The table below lists the formation energy, mean nearest-neighbour distance and density of 15 crystals of space group Cm, all calculated with PET-OMat-S in UPET.

| crystal | formation energy (eV/atom) | mean nearest-neighbour distance (Å) | density (g/cm³) |
|---|---|---|---|
| ZrTi6C2N5 | -1.5289 | 2.11 | 5.487 |
| LaTa2AlS8 | -1.0956 | 2.34 | 4.488 |
| Al6SbN5 | -0.8527 | 1.96 | 3.760 |
| Al2GaP2N | -0.6141 | 2.09 | 3.272 |
| HfNbC | -0.5872 | 2.22 | 10.243 |
| Al2W3MoN6 | -0.5454 | 2.07 | 11.016 |
| CoNi4Pt2RuSi8 | -0.5352 | 2.33 | 7.929 |
| Pd8Si5Ge3 | -0.4852 | 2.48 | 8.012 |
| Mo3Si5Ge | -0.4113 | 2.61 | 6.674 |
| AlGa4InAs6 | -0.3240 | 2.50 | 4.876 |
| W3Mo2N5 | -0.2929 | 2.17 | 13.123 |
| Al2Ga3Sb2As2P | -0.2812 | 2.49 | 4.484 |
| TiAlIn4As5P | -0.2550 | 2.56 | 4.774 |
| In5Sb2AsP2 | -0.1577 | 2.66 | 5.136 |
| Si21Ge2Sn | 0.0375 | 2.38 | 2.788 |

As a rule, a higher formation energy goes along with a larger mean nearest-neighbour distance in this table, though it doesn't hold for every pair. Si21Ge2Sn doesn't fit that tendency. Its formation energy is higher than that of Mo3Si5Ge (0.0375 eV/atom against -0.4113 eV/atom), yet its mean nearest-neighbour distance is smaller (2.38 Å against 2.61 Å). A further case is Al2W3MoN6 versus LaTa2AlS8: with -0.5454 eV/atom against -1.0956 eV/atom, Al2W3MoN6 has a higher formation energy, but with 2.07 Å against 2.34 Å, its mean nearest-neighbour distance is smaller. At the top end for mean nearest-neighbour distance is In5Sb2AsP2 with 2.66 Å. At the bottom is Al6SbN5 with 1.96 Å.